Crystals that contain titanium: density of states near the Fermi level, elastic constant C11 and shear modulus

This table covers 8 crystals that contain titanium. For each crystal it gives density of states near the Fermi level, elastic constant C11 and shear modulus. The values come from PBEsol calculations run in VASP.

| crystal | structure | DOS within 0.2 eV of the Fermi level (states/eV per atom) | C11 (GPa) | shear modulus (GPa) |
|---|---|---|---|---|
| TiMo | CsCl type | 1.669 | 238.2 | 13.9 |
| Ti3Au | Cu3Au type | 1.574 | 180.6 | 27.0 |
| TiGaNi2 | Heusler | 0.830 | 219.1 | 58.7 |
| TiAu | P4/nmm | 0.523 | 209.1 | 71.7 |
| Ti3N2 | R-3m | 0.532 | 412.9 | 97.3 |
| Ti3AuC | Pm-3m | 0.495 | 393.4 | 118.7 |
| HfTi2CN2 | P3m1 | 0.353 | 522.3 | 191.9 |
| TiSiN2 | R-3m | 0.156 | 650.8 | 249.2 |

In this table, a higher shear modulus tends to go with a lower density of states near the Fermi level. The tendency has exceptions. Compare Ti3N2 with TiAu. The shear modulus is 97.3 GPa for Ti3N2 and 71.7 GPa for TiAu, so it is higher for Ti3N2. The density of states near the Fermi level is 0.532 states/eV per atom for Ti3N2 and 0.523 states/eV per atom for TiAu, which is higher for Ti3N2. For TiMo, the density of states near the Fermi level is 1.669 states/eV per atom. No other crystal in the table reaches this value. At the other end, TiSiN2 has the lowest density of states near the Fermi level, 0.156 states/eV per atom.